Band gaps of crystals of space group Imma

The table below lists the band gaps of 8 crystals of space group Imma, which I calculated with r2SCAN+rVV10 in VASP 6.6.1. The geometries come from an earlier relaxation with r2SCAN. Unlike the calculated columns, the mean atomic mass needs nothing beyond the formula.

| crystal | band gap (eV) | mean atomic mass (u) |
|---|---|---|
| ZnAlGaO4 | 3.8 | 32.30 |
| Si2GeN4 | 2.4 | 26.40 |
| LaZrNO2 | 2.3 | 55.23 |
| SrZrO3 | 1.7 | 45.37 |
| AgBiI4 | 1.2 | 137.41 |
| HfSi2N4 | 1.1 | 41.53 |
| ZrVW | 0.0 | 108.67 |
| AlCuPt | 0.0 | 95.20 |

The 3 crystals that contain oxygen have a mean band gap of 2.6 eV. For the others the mean is 0.9 eV. Band gap and mean atomic mass broadly move in opposite directions. Most crystals with a larger band gap have a lower mean atomic mass. I find that LaZrNO2 and HfSi2N4 break the tendency. LaZrNO2 has the larger band gap (2.3 eV to 1.1 eV), while its mean atomic mass, 55.23 u, is higher than that of HfSi2N4, 41.53 u.